**Computed band gap and effective hole mass of crystals of space group I-4m2 that contain nitrogen**

We calculated the band gap and effective hole mass of 8 crystals of space group I-4m2 that contain nitrogen. The method was r2SCAN, and the program was GPAW. The results are in the table. We did not calculate the mean atomic mass. We read it off the chemical formula.

```
crystal    mean atomic mass (u)  band gap (eV)  hole mass (mₑ)
AlB2N3                     15.1           3.88            0.79
AlGa2P2N                   40.4           1.05            0.30
CaMgHN                     19.8           1.83            1.05
ZrBN2Cl                    33.1           2.98            1.14
TiBN2Cl                    24.4           1.55            0.84
LuSc2AlN4                  43.5           0.65            0.33
AlB2PN2                    17.9           1.42            0.39
AlGa2As2N                  55.0           0.38            0.16
```

The largest effective hole mass belonged to ZrBN2Cl. It came to 1.14 mₑ. The smallest belonged to AlGa2As2N, at 0.16 mₑ. A larger band gap generally went with a larger effective hole mass. This was a tendency, not a strict rule. AlB2N3 went against this. Its band gap was larger than that of CaMgHN (3.88 eV against 1.83 eV). Yet its effective hole mass was smaller: 0.79 mₑ against 1.05 mₑ. Among the crystals that contain aluminium, 5 in all, the effective hole mass averaged 0.39 mₑ. The remaining crystals averaged 1.01 mₑ.